Calculated densities of states near the Fermi level of crystals of space group Pmm2

This table holds calculated densities of states near the Fermi level for 8 crystals of space group Pmm2. The calculations used LDA and were run in SIESTA. Before these calculations, all structures had been relaxed with r2SCAN. The mean atomic mass needs no calculation. It is fixed by the formula.

| crystal | DOS within 0.2 eV of the Fermi level (states/eV per atom) | mean atomic mass (u) |
|---|---|---|
| ZnCu6Bi | 0.28 | 82 |
| CoNiAsP | 0.61 | 56 |
| Si4GeC3 | 0.10 | 28 |
| AlGaBiN | 0.35 | 80 |
| In2AgAu4Sn | 0.33 | 156 |
| Zr2HfTiN4 | 0.36 | 58 |
| Zn3Pt3Sn2 | 0.31 | 127 |
| Ti3NbSi4 | 0.52 | 44 |

CoNiAsP and Si4GeC3 mark the two ends of the density of states near the Fermi level range. The value is 0.61 states/eV per atom for CoNiAsP and 0.10 states/eV per atom for Si4GeC3. In this table the mean atomic mass and the density of states near the Fermi level show no clear relation.